Calculations with r2SCAN in VASP were carried out for 15 crystals of four elements, and the resulting minimum direct gap, mean nearest-neighbour distance and formation energy are tabulated below.

| crystal | minimum direct gap (eV) | mean nearest-neighbour distance (Å) | formation energy (eV/atom) |
|---|---|---|---|
| B4SbAsP2 (Pmm2) | 0.9 | 2.03 | -0.0999 |
| AlGaIn2N4 (Cmmm) | 1.1 | 2.09 | -0.2050 |
| Ga2In2As3P (R3m) | 0.4 | 2.49 | -0.3971 |
| Cd7Te5SeS (Cm) | 0.9 | 2.72 | -0.6072 |
| Zn6Te4SeS (C222) | 1.6 | 2.52 | -0.6471 |
| Al3InAs2N2 (P-4m2) | 0.8 | 2.16 | -0.6732 |
| YCu3Au2O6 (C2/m) | 0.8 | 1.88 | -1.0114 |
| Zn4SiGeO8 (P3m1) | 2.6 | 1.81 | -1.9064 |
| CaMgBiF (P4/nmm) | 1.2 | 2.67 | -1.9460 |
| Li2YScS4 (C2/m) | 2.3 | 2.61 | -2.0872 |
| HfSnPb2O6 (P4/mmm) | 3.0 | 2.21 | -2.2119 |
| Ti2SnPbO6 (P4mm) | 2.4 | 1.97 | -2.5444 |
| KScHf2O6 (P4/mmm) | 2.5 | 2.17 | -3.2991 |
| Ca3HfTi2O9 (P-3m1) | 3.0 | 2.07 | -3.4762 |
| Sr3HfTi2O9 (Cmmm) | 2.9 | 2.11 | -3.5607 |

A tendency can be seen in the table: where the minimum direct gap is larger, the formation energy is usually lower. An exception to this is found in AlGaIn2N4 and Al3InAs2N2. The minimum direct gap of AlGaIn2N4 is larger (1.1 eV against 0.8 eV), yet its formation energy is higher, at -0.2050 eV/atom compared with -0.6732 eV/atom. The highest formation energy in the table is found for B4SbAsP2, at -0.0999 eV/atom, and the lowest formation energy for Sr3HfTi2O9, at -3.5607 eV/atom.